Crystals that contain lutetium: maximum zone-centre phonon frequency without LO shift, minimum direct gap and effective electron mass

The table below gives maximum zone-centre phonon frequency without LO shift, minimum direct gap and effective electron mass for 8 crystals that contain lutetium, calculated with PBE using GPAW.

| crystal | structure | max. phonon at Γ, no LO shift (cm⁻¹) | minimum direct gap (eV) | electron mass (mₑ) |
|---|---|---|---|---|
| LuScO3 | P3m1 | 536 | 3.9 | 1.036 |
| KLuS2 | R-3m | 274 | 3.2 | 0.536 |
| La2LuYO6 | P3m1 | 548 | 4.2 | 1.096 |
| Lu3CuTe2S3 | P-62m | 351 | 1.5 | 0.536 |
| RbLuO2 | R-3m | 471 | 3.3 | 0.366 |
| LuTlO2 | R-3m | 462 | 1.4 | 0.606 |
| LaLuO3 | P2_1/m | 534 | 4.1 | 1.476 |
| CaLu2S4 | spinel | 327 | 2.6 | 0.497 |

Across the table, a higher maximum zone-centre phonon frequency without LO shift tends to go with a larger minimum direct gap. LuTlO2 and KLuS2 go against this tendency. LuTlO2 has the higher maximum zone-centre phonon frequency without LO shift of the two (462 cm⁻¹ against 274 cm⁻¹), yet its minimum direct gap (1.4 eV) is smaller than that of KLuS2 (3.2 eV). RbLuO2 (471 cm⁻¹) and LuTlO2 (462 cm⁻¹) are close in maximum zone-centre phonon frequency without LO shift, but their minimum direct gaps differ clearly, at 3.3 eV and 1.4 eV. If you separate the 3 crystals that contain sulfur from the others, their mean maximum zone-centre phonon frequency without LO shift is 317 cm⁻¹, against 510 cm⁻¹ for the remainder. La2LuYO6 has the highest maximum zone-centre phonon frequency without LO shift in the table, at 548 cm⁻¹. The lowest maximum zone-centre phonon frequency without LO shift belongs to KLuS2, at 274 cm⁻¹.